### Crystals of space group P3m1 that contain sulfur: calculated mean nearest-neighbour distance, density of states near the Fermi level and density

For 12 crystals of space group P3m1 that contain sulfur, the table lists the mean nearest-neighbour distance, density of states near the Fermi level and density as computed with PBE+D3(BJ). I ran all calculations in the unnamed plane-wave code.

| crystal | mean nearest-neighbour distance (Å) | DOS within 0.2 eV of the Fermi level (states/eV per atom) | density (g/cm³) |
|---|---|---|---|
| NbSnSe2S2 | 2.5715 | 0.407 | 5.452 |
| NbMoSe2S2 | 2.4761 | 0.467 | 5.941 |
| NbSn2SeS5 | 2.5600 | 0.288 | 4.862 |
| TaNbSe2S2 | 2.5083 | 0.849 | 6.812 |
| Zr2TeS3 | 2.6255 | 0.501 | 4.817 |
| VInSe2S2 | 2.5282 | 0.584 | 5.245 |
| NbVSe2S2 | 2.4504 | 0.636 | 5.337 |
| InAuS2 | 2.4695 | 0.178 | 6.332 |
| Ti2SeS3 | 2.4293 | 0.219 | 4.019 |
| TaMoSeS3 | 2.4540 | 0.410 | 6.715 |
| Zr3TeSe4S | 2.6765 | 0.166 | 5.633 |
| NbWSe2S2 | 2.4790 | 0.461 | 7.187 |

The mean nearest-neighbour distance ranges from 2.4293 Å for Ti2SeS3 to 2.6765 Å for Zr3TeSe4S. The mean nearest-neighbour distance does not follow the density in any clear way here.